# Crystals that contain oxygen: density of states near the Fermi level and net spin moment per atom

This table covers 11 crystals that contain oxygen. It gives their density of states near the Fermi level and net spin moment per atom, calculated with revTPSS. The program was VASP. Before these calculations, the structures were relaxed with PBEsol.

| crystal | DOS within 0.2 eV of the Fermi level (states/eV per atom) | net moment per atom (μB) |
|---|---|---|
| ScFeO3 (R3m) | 0.533 | 0.50 |
| SrRuO3 (cubic perovskite) | 1.008 | 0.00 |
| TiFe2BiO6 (R3) | 0.693 | 0.00 |
| Ba2TaFeO6 (P4/mmm) | 0.223 | 0.43 |
| LaFe2PbO6 (R32) | 0.353 | 0.66 |
| BiFeO3 (R3m) | 0.512 | 0.68 |
| SrRu2PbO6 (Imm2) | 0.399 | 0.37 |
| BaZrFe2O6 (P4/mmm) | 0.493 | 0.51 |
| SrRuO3 (I4/mcm) | 0.322 | 0.39 |
| LaScNiO4 (I4mm) | 0.287 | 0.09 |
| CaHfFe2O6 (R32) | 0.417 | 0.59 |

No consistent relation between the net spin moment per atom and the density of states near the Fermi level appears in this set.